Listed here are 15 crystals that contain indium together with their bulk modulus, elastic constant C44, formation energy and Debye temperature, which were computed with PET-OMat-S+D3(BJ) using UPET.

```
crystal,structure,bulk modulus (GPa),C44 (GPa),formation energy (eV/atom),elastic Debye temperature (K)
Y2In3N5,R-3m,165.4,79,-0.716,485.4
LiInS2,I-42d,42.0,26,-1.047,261.4
InSb,zinc blende,38.9,19,-0.030,151.8
NbInC2,P6_3mc,143.2,27,0.604,340.2
In4SbP3,P-43m,55.7,36,-0.109,253.1
AlGa4InN6,R3,168.5,88,-0.657,598.1
Sc5InN6,P4/mmm,197.3,141,-1.740,768.9
ScInN2,P4/mmm,185.2,121,-0.945,615.7
In2Te5,I4/m,24.4,14,-0.203,165.2
In2SbAs,P3m1,45.3,15,-0.078,189.1
InBN2,P-4m2,207.6,116,-0.100,636.5
Ga2InAs3,P3m1,60.2,27,-0.224,273.1
Ga4In2Sb3As3,P3m1,53.6,24,-0.138,247.7
Al3In3As5P,P3m1,63.6,27,-0.272,293.7
LiInTe2,R3m,25.5,8,-0.536,146.1
```

- In general, a higher Debye temperature goes along with a higher bulk modulus in this set.
- LiInS2 and Ga4In2Sb3As3 go against this: LiInS2 has the higher Debye temperature of the two (261.4 K against 247.7 K), yet its bulk modulus is lower (42.0 GPa against 53.6 GPa).
- Among the entries, InBN2 has the highest bulk modulus at 207.6 GPa, while In2Te5 has the lowest, at 24.4 GPa.
- Averaged over the 5 entries that contain nitrogen, the bulk modulus is 184.8 GPa, compared with 55.2 GPa for the rest.